### Computed mean nearest-neighbour distance and surface energy for films that contain tungsten

We calculated the mean nearest-neighbour distance and surface energy of 10 films that contain tungsten using EAM as implemented in LAMMPS 22 Jul 2025, and the results are collected in the following table.

```
crystal       crystal structure    film  mean nearest-neighbour distance (Å)  surface energy (J/m²)
Ag2W3(010)                 Fmmm   6.7 Å                                2.753                  1.772
TaW3Mo(010)                Fmm2   9.0 Å                                2.730                  2.372
WMo(001)                   Imma   9.0 Å                                2.710                  2.399
W2Mo5(100)                 C2/m   9.4 Å                                2.669                  3.169
Ta3WMo2(010)               Amm2   9.6 Å                                2.737                  2.518
TaW6(010)                  Fmmm  11.2 Å                                2.734                  2.469
ReW4(100)                  C2/m  12.9 Å                                2.671                  2.917
TiW(010)                   Cmmm   6.8 Å                                2.755                  1.926
W6Mo(100)                  C2/m   9.0 Å                                2.685                  3.029
W3Mo2(100)                 C2/m   6.4 Å                                2.670                  3.010
```

In general, a higher surface energy goes along with a smaller mean nearest-neighbour distance in this set. For Ta3WMo2(010) and TaW3Mo(010) the tendency does not hold. With 2.518 J/m², the surface energy of Ta3WMo2(010) is higher than the 2.372 J/m² of TaW3Mo(010), yet its mean nearest-neighbour distance, 2.737 Å, is larger than 2.730 Å. A mean surface energy of 2.749 J/m² is found for the 6 crystals that contain molybdenum, against 2.271 J/m² for the remaining crystals.